### Calculated band gaps for crystals that contain sulfur

The table below covers 14 crystals that contain sulfur. The band gaps in it were calculated with HSE06+D3(BJ)-ATM, using the unnamed code. We took the structures as relaxed with PBE and then ran the calculations on them. Unlike the other values, the mean atomic mass doesn't come from a calculation. The formula fixes it.

| crystal | structure | mean atomic mass (u) | band gap (eV) |
|---|---|---|---|
| Li8SO3 | Pm-3m | 11.3 | 4.655 |
| Zn3CdSe2S2 | P3m1 | 66.3 | 1.746 |
| AgGaS2 | I-42d | 60.4 | 2.063 |
| MgZn2Cd2S5 | R3m | 54.0 | 2.602 |
| CdHgTeS | R3m | 118.2 | 0.000 |
| Li8S3O | Pm-3m | 14.0 | 4.078 |
| ZnS | P6_3mc | 48.7 | 3.257 |
| HfPtSe2S2 | Imm2 | 99.3 | 1.034 |
| Zr3TiS8 | Amm2 | 48.2 | 1.284 |
| Li4SO | P4/mmm | 12.6 | 3.844 |
| Zn2SeS | P3m1 | 60.4 | 2.456 |
| Li2S | antifluorite | 15.3 | 4.338 |
| LaAgSO | P4/nmm | 73.7 | 2.355 |
| GaCuSeS | Cc | 61.1 | 1.529 |

Among these crystals, Li8SO3 has the largest band gap, 4.655 eV, while CdHgTeS has the smallest, 0.000 eV. There's a tendency here in the other direction. Where the band gap is larger, the mean atomic mass is usually lower. Against the trend, LaAgSO has a larger band gap than Zr3TiS8, 2.355 eV against 1.284 eV, and a mean atomic mass that is higher, 73.7 u against 48.2 u. Likewise for Li2S and Li4SO: Li2S comes with the larger band gap (4.338 eV versus 3.844 eV), and still the mean atomic mass of Li2S is higher than that of Li4SO, 15.3 u as opposed to 12.6 u. Averaged over the 4 crystals that contain lithium, the band gap is 4.229 eV, while the others come to 1.833 eV.